For 14 crystals that contain oxygen, the Young's modulus, electronic permittivity and Debye temperature were computed at the PBEsol level with VASP. The results are collected in the table. Calculations of this kind do not show whether all of these crystals can be made. Some of them exist only on paper.

| crystal | structure | Young's modulus (GPa) | electronic relative permittivity | elastic Debye temperature (K) |
|---|---|---|---|---|
| SnPbSb2Cl2O4 | Amm2 | 71 | 6.256 | 260 |
| Sc2GaInO6 | R-3 | 174 | 4.436 | 526 |
| CsLiO | Cmcm | 13 | 3.078 | 134 |
| VGa3O7 | R3m | 138 | 4.183 | 484 |
| PbGeO3 | C2/m | 52 | 6.415 | 217 |
| SnSiO4 | Pnc2 | 237 | 4.173 | 605 |
| Y3BiSe2O4 | Amm2 | 92 | 7.424 | 294 |
| NaTaO3 | cubic perovskite | 295 | 5.277 | 594 |
| CaAl2SnO6 | R-3 | 172 | 3.214 | 580 |
| LuGa2InO6 | P-3m1 | 207 | 4.362 | 477 |
| V2ZnCdO7 | C2 | 67 | 5.045 | 328 |
| LaNbSi2O8 | I-4m2 | 181 | 4.614 | 547 |
| Na2TaNbO6 | P4/mmm | 284 | 5.698 | 642 |
| YAl2Cu3O6 | C2/m | 164 | 5.621 | 510 |

Within this set of crystals, the electronic permittivity shows no evident dependence on the Debye temperature. The electronic permittivity ranges from 3.078 for CsLiO to 7.424 for Y3BiSe2O4.